For 11 films with (010) faces that contain silicon, work function and density of states near the Fermi level were calculated with PBE using SIESTA 5.4.2 and are tabulated below. Structures were relaxed beforehand with PBEsol.

```
crystal           crystal structure                     film  work function (eV)  DOS within 0.2 eV of the Fermi level (states/eV per atom)
Sc2Pt3Si2(010)                 Pbam                    4.3 Å               3.500                                                      0.658
HfMoSi(010)                    Pnma                    3.5 Å               3.555                                                      0.738
Ni2Si(010)                     Pnma                    3.7 Å               4.609                                                      0.973
Ni2Pd3PtSi3(010)               Amm2                   21.2 Å               4.555                                                      0.266
TiPdSi2(010)                 P2_1/m                    3.5 Å               4.324                                                      0.753
TiMoSi2(010)                 P2_1/m                    4.0 Å               4.154                                                      0.724
WMoSi4(010)                    Cmmm                   15.6 Å               4.379                                                      0.287
Si4C(010)                      C2/m                    3.5 Å               4.449                                                      0.220
Ni2SiGe(010)                 Pmc2_1                   16.9 Å               4.104                                                      0.425
Ti2NiPtSi2(010)              P2_1/m                    7.4 Å               4.294                                                      0.818
Ti2TaSi3(010)                     –  12 Å, Ta at the surface               3.622                                                      0.648
```

The density of states near the Fermi level ranges from 0.220 states/eV per atom for Si4C(010) to 0.973 states/eV per atom for Ni2Si(010). Across the table, work function and density of states near the Fermi level vary without a clear relation. The mean density of states near the Fermi level is 0.736 states/eV per atom among the 4 crystals that contain titanium and 0.510 states/eV per atom among the others.